For 17 crystals of three elements, the table gives the densities as calculated in VASP at the rev-vdW-DF2 level. The mean atomic mass is not a calculated result. It follows directly from the formula.

```json
[
  {"crystal": "SnPbO2", "structure": "Imma", "mean atomic mass (u)": 89.48, "density (g/cm³)": 7.71},
  {"crystal": "MoSn2S6", "structure": "C2/m", "mean atomic mass (u)": 58.41, "density (g/cm³)": 4.52},
  {"crystal": "Zn2GeS3", "structure": "P3m1", "mean atomic mass (u)": 49.93, "density (g/cm³)": 3.73},
  {"crystal": "PbBi2Te4", "structure": "R-3m", "mean atomic mass (u)": 162.22, "density (g/cm³)": 7.75},
  {"crystal": "Ga4In2Se9", "structure": "C2/m", "mean atomic mass (u)": 81.28, "density (g/cm³)": 5.70},
  {"crystal": "ZnPS3", "structure": "C2/m", "mean atomic mass (u)": 38.51, "density (g/cm³)": 3.23},
  {"crystal": "CuAsH4", "structure": "Cmmm", "mean atomic mass (u)": 23.75, "density (g/cm³)": 4.40},
  {"crystal": "WMo3Te8", "structure": "Pmm2", "mean atomic mass (u)": 124.37, "density (g/cm³)": 8.13},
  {"crystal": "Ti3Se5S", "structure": "P3m1", "mean atomic mass (u)": 63.39, "density (g/cm³)": 5.01},
  {"crystal": "CaGeCl4", "structure": "P4/nmm", "mean atomic mass (u)": 42.42, "density (g/cm³)": 2.94},
  {"crystal": "HfTiO4", "structure": "I4_1md", "mean atomic mass (u)": 48.39, "density (g/cm³)": 6.97},
  {"crystal": "Mo3SnS8", "structure": "P-6m2", "mean atomic mass (u)": 55.25, "density (g/cm³)": 4.85},
  {"crystal": "ZnIn2S4", "structure": "R3m", "mean atomic mass (u)": 60.47, "density (g/cm³)": 4.34},
  {"crystal": "TiGaNi2", "structure": "Heusler", "mean atomic mass (u)": 58.74, "density (g/cm³)": 7.79},
  {"crystal": "MgTiSe3", "structure": "P4mm", "mean atomic mass (u)": 61.82, "density (g/cm³)": 3.60},
  {"crystal": "La2GeI2", "structure": "R-3m", "mean atomic mass (u)": 120.85, "density (g/cm³)": 5.41},
  {"crystal": "Pt8TeSe7", "structure": "R3m", "mean atomic mass (u)": 140.06, "density (g/cm³)": 11.46}
]
```

There is a tendency for the density to be higher when the mean atomic mass is higher. MgTiSe3 and HfTiO4 go against this tendency. MgTiSe3 has the higher mean atomic mass (61.82 u against 48.39 u), yet its density is lower: 3.60 g/cm³ against 6.97 g/cm³. Comparing MgTiSe3 with HfTiO4, the heavier atoms point to a higher density for MgTiSe3. The larger volume per atom of MgTiSe3, 28.49 Å³ against 11.52 Å³, reverses this and makes MgTiSe3 the less dense crystal.